Calculated with PBE in VASP: maximum gap near the Fermi level and maximum atomic spin moment of 14 point defects in crystals that contain oxygen.

```
crystal	crystal structure	defect	max. gap near the Fermi level (eV)	max. spin moment of an atom (μB)
SrHfFe2O6	R3	Sr vacancy, cell of 39 atoms	0.39	3.738
Na2SO4	Fddd	S vacancy, cell of 27 atoms	2.15	1.226
TaNbO5	Pmm2	O interstitial, cell of 29 atoms	0.98	1.209
BaSrSb4O12	P2/m	Sb vacancy (site 2 of 2), cell of 35 atoms	1.69	0.661
SrSb2O6	P-31m	Sb vacancy, cell of 26 atoms	2.04	0.577
AuAsO4	C2/c	Au vacancy, cell of 35 atoms	1.06	0.444
ScAlGa2O6	R3	Ga vacancy (site 2 of 2), cell of 39 atoms	3.65	0.407
Mg3ZnO4	C2/m	6.25% N	2.38	0.380
ZnAl2O4	spinel	Al vacancy, cell of 27 atoms	3.25	0.372
YTaO4	P2_1	H-doped, cell of 24 atoms	3.12	0.365
AlGa2InO6	R3	Ga vacancy (site 1 of 2), cell of 39 atoms	2.28	0.343
AlInO3	R3c	Al vacancy, cell of 39 atoms	2.24	0.315
SiO2	I-42d	Ga-doped, +1% biaxial strain in the (001) plane, cell of 24 atoms	5.22	0.133
MgZnSi2O6	R3	12.5% Ga	4.10	0.075
```

The Sr vacancy in SrHfFe2O6 has the largest maximum atomic spin moment in the table, 3.738 μB. MgZnSi2O6 with 12.5% Ga has the smallest, 0.075 μB. Sorting by maximum atomic spin moment brings out an inverse trend. A larger maximum atomic spin moment generally means a smaller maximum gap near the Fermi level. Against the trend, the Ga vacancy in ScAlGa2O6 has a larger maximum atomic spin moment than the Al vacancy in AlInO3, 0.407 μB against 0.315 μB, and a maximum gap near the Fermi level that is larger, 3.65 eV against 2.24 eV. The same break shows for the S vacancy in Na2SO4 against the Au vacancy in AuAsO4. With the larger maximum atomic spin moment, 1.226 μB against 0.444 μB, the S vacancy in Na2SO4 still has a maximum gap near the Fermi level that is larger, 2.15 eV against 1.06 eV. Of the crystals listed, 3 contain strontium. For them the maximum atomic spin moment averages 1.659 μB. The remaining crystals average 0.479 μB.